A look at mean nearest-neighbour distance and density in crystals that contain strontium

None of the values below were measured. The mean nearest-neighbour distance and density of these 7 crystals that contain strontium were calculated with MACE-MPA-0 in MACE. The column for mean atomic mass is the exception here: it is read off the formula, not computed.

| crystal | structure | mean atomic mass (u) | mean nearest-neighbour distance (Å) | density (g/cm³) |
|---|---|---|---|---|
| BaSrMn2O6 | P-3m1 | 43.1 | 2.106 | 5.2 |
| Sr2TiSnO6 | P4/mcc | 43.8 | 2.121 | 5.6 |
| BaSrZrTiO6 | Pmm2 | 46.0 | 2.124 | 5.4 |
| Sr2AlBiO6 | Fm-3m | 50.7 | 2.131 | 6.4 |
| SrHfTiPbO6 | I-4 | 61.7 | 2.134 | 7.7 |
| BaSrCaWO6 | I-4 | 54.5 | 2.144 | 6.1 |
| Sr3Sb4 | Fdd2 | 107.1 | 3.131 | 5.1 |

By and large, the larger the mean nearest-neighbour distance, the higher the mean atomic mass. Not every pair fits. With a mean nearest-neighbour distance of 2.144 Å, BaSrCaWO6 is ahead of SrHfTiPbO6 at 2.134 Å, but its mean atomic mass of 54.5 u is lower than the 61.7 u of SrHfTiPbO6. Sr3Sb4 tops the list for mean nearest-neighbour distance with 3.131 Å, while BaSrMn2O6 comes last with 2.106 Å.